We calculate the formation energy, net spin moment per atom and volume per atom of 7 crystals that contain europium with PBE+U in VASP 6.6.1, and the table below gives the results. The column of mean atomic masses needs no calculation, since the formula fixes it.

```
crystal,mean atomic mass (u),formation energy (eV/atom),net moment per atom (μB),volume per atom (Å³)
EuMn4B4 (P4_2/n),46.11,-0.29,0.157,11.16
EuCu8Si4 (I4/m),59.44,-0.11,0.537,15.46
Eu2FeO3 (C2/c),67.96,-2.49,3.000,15.66
EuRe2SiC (Cmcm),112.90,-0.21,0.000,16.32
EuMn2Ga2Co (P6/mmm),76.70,-0.09,0.040,17.12
Eu3Ni6Au2 (Im-3m),109.27,-0.17,1.894,17.76
Eu5Zn3Cd2 (P4/mmm),118.08,-0.27,3.617,29.75
```

The mean atomic mass tends to rise with the volume per atom: where the volume per atom is larger, the mean atomic mass is mostly higher too. EuMn2Ga2Co and EuRe2SiC go against this tendency. The volume per atom of EuMn2Ga2Co is larger (17.12 Å³ against 16.32 Å³), yet its mean atomic mass is lower (76.70 u against 112.90 u). The volume per atom is largest for Eu5Zn3Cd2, at 29.75 Å³, and smallest for EuMn4B4, at 11.16 Å³.